# Computed volume per atom and net spin moment per atom for crystals of two elements

Calculation setup: MS2, code VASP. The table gives volume per atom and net spin moment per atom for 7 crystals of two elements.

```
crystal	structure	volume per atom (Å³)	net moment per atom (μB)
FePb	P2_13	18.691	1.19
HfV	WC type	18.235	0.63
TiAg	CsCl type	17.255	0.55
VO	P-62m	9.883	0.55
TiCu	CsCl type	14.152	0.47
CoSi	CsCl type	10.566	0.47
PrO2	fluorite	13.092	0.33
```

Net spin moment per atom ranges from 0.33 μB for PrO2 to 1.19 μB for FePb. In most cases, the crystal with the larger volume per atom also has the larger net spin moment per atom. The tendency breaks for TiCu and VO. Although the volume per atom of TiCu (14.152 Å³) is larger than that of VO (9.883 Å³), the net spin moment per atom of TiCu (0.47 μB) is smaller than that of VO (0.55 μB).